## Computed density of states near the Fermi level and net spin moment per atom across crystals that contain nickel

This table brings together the density of states near the Fermi level and net spin moment per atom of 14 crystals that contain nickel. The numbers come from calculations with LDA in SIESTA 5.4.2. The geometries used here come from an earlier relaxation with PBE. Unlike the other columns, the mean atomic mass is taken straight from the formula.

| crystal | structure | DOS within 0.2 eV of the Fermi level (states/eV per atom) | net moment per atom (μB) | mean atomic mass (u) |
|---|---|---|---|---|
| FeNi | P4/mmm | 0.66 | 1.63 | 57.27 |
| MnNi2O3 | P-3m1 | 0.94 | 1.10 | 36.72 |
| Fe3Ni3Pt | R3m | 1.00 | 1.46 | 76.96 |
| FeCoNi | Imm2 | 1.20 | 1.59 | 57.82 |
| FeCo3Ni3Pd | P4mm | 1.22 | 1.24 | 64.39 |
| FeNi3 | C2/m | 1.25 | 1.13 | 57.98 |
| Co3Ni2Pd2 | R3m | 1.38 | 1.00 | 72.43 |
| NiCuRh | I4mm | 1.44 | 0.38 | 75.05 |
| CoNiPdPt | Pmmm | 1.55 | 0.84 | 104.78 |
| MnNi6Pd | P4/mmm | 1.61 | 0.84 | 64.19 |
| Ni2AuIr | Pmmm | 1.64 | 0.00 | 126.64 |
| Ni3Pt | C2/m | 1.70 | 0.58 | 92.79 |
| Ni5Pt | Pmmm | 1.74 | 0.60 | 81.42 |
| Ni2Pt | C2/m | 1.75 | 0.53 | 104.16 |

The density of states near the Fermi level spans from 0.66 states/eV per atom for FeNi up to 1.75 states/eV per atom for Ni2Pt. On the whole, the net spin moment per atom and the density of states near the Fermi level run against each other: where the net spin moment per atom is larger, the density of states near the Fermi level tends to be lower.

Compare Ni5Pt with NiCuRh: the net spin moment per atom is larger for Ni5Pt (0.60 μB against 0.38 μB), while the density of states near the Fermi level is higher (1.74 states/eV per atom against 1.44 states/eV per atom). The 5 crystals that contain iron have a mean density of states near the Fermi level of 1.07 states/eV per atom, compared with 1.53 states/eV per atom for the rest.